For 18 crystals that contain molybdenum, we calculated the mean nearest-neighbour distance and density with MACE-MPA-0, using MACE. The results are collected in the table below. The mean atomic mass in the table is not a result of the calculations but follows directly from the formula.

```
crystal	mean nearest-neighbour distance (Å)	mean atomic mass (u)	density (g/cm³)
Au3Mo (Fm-3m)	2.83	171.72	16.289
Pt3Mo2 (P-3m1)	2.77	155.43	16.275
Ta4CoRuMo2 (R-3m)	2.74	134.46	14.001
WMo2 (I4/mmm)	2.74	125.25	13.174
TaNbMo2 (P2/m)	2.76	116.44	11.505
Hf5MoC4 (P-3m1)	2.23	103.64	11.684
MoSnSe4 (Imma)	2.61	88.42	5.651
AlCoMo6 (Pm-3)	2.53	82.70	9.168
W2Mo2Si5Ge3 (Pm)	2.61	76.49	8.937
MnFeMo2 (P4/mmm)	2.58	75.67	9.392
HfMoCN (R3m)	2.21	75.11	11.311
ZrWMo2N4 (P2/m)	2.18	65.37	10.233
V3Mo (Cmcm)	2.59	62.19	7.400
Mo4N3 (I4/mmm)	2.14	60.83	9.007
ZrTaAl12WMo (Pmm2)	2.67	54.73	5.917
WMoB4 (P-6m2)	1.94	53.84	9.613
TiCo2MoSi2 (Pmn2_1)	2.36	52.98	6.957
Ba2VMoO6 (P4/mmm)	2.19	51.75	6.263
```

As a rule, though not without exceptions, the crystals with the larger mean nearest-neighbour distances also show the higher mean atomic masses. An example that departs from the trend is ZrTaAl12WMo. Its mean nearest-neighbour distance of 2.67 Å lies above the 2.23 Å of Hf5MoC4, yet its mean atomic mass is lower: 54.73 u against 103.64 u. The mean nearest-neighbour distance ranges from 1.94 Å for WMoB4 to 2.83 Å for Au3Mo.